The following table contains calculated values of the volume per atom and shear modulus for 13 crystals of three elements. The calculations were carried out in MACE with MACE-MPA-0.

\begin{tabular}{lrr}
\hline
crystal & volume per atom (Å³) & shear modulus (GPa) \\
\hline
Fe3ReN (Pm-3m) & 10.60 & 111 \\
Co3Ni4Cu3 (P4mm) & 11.28 & 84 \\
MnFeNi (I4mm) & 11.40 & 75 \\
TiTaB2 (R-3m) & 11.82 & 136 \\
Mn2Ni3Rh3 (P-4m2) & 12.87 & 99 \\
YNbO4 (Cmmm) & 13.76 & 69 \\
AlCoMo2 (F-43m) & 13.95 & 62 \\
TaAl3Rh2 (P4mm) & 14.63 & 60 \\
InCuAg (I4mm) & 17.41 & 16 \\
Ag2PdSn (Pm) & 18.36 & 21 \\
LuGaGe (Imma) & 19.68 & 14 \\
Cd3AsP (Cmme) & 25.81 & 16 \\
GaInBi2 (P3m1) & 35.93 & 12 \\
\hline
\end{tabular}

The volume per atom ranges from 10.60 Å³ for Fe3ReN to 35.93 Å³ for GaInBi2. A larger volume per atom tends to go with a lower shear modulus in this table. An exception is found in TiTaB2 and Co3Ni4Cu3: TiTaB2 has the larger volume per atom of the two (11.82 Å³ against 11.28 Å³), yet its shear modulus is higher than that of Co3Ni4Cu3 (136 GPa against 84 GPa). The mean volume per atom is 11.85 Å³ among the 3 crystals that contain nickel and 18.20 Å³ among those that do not.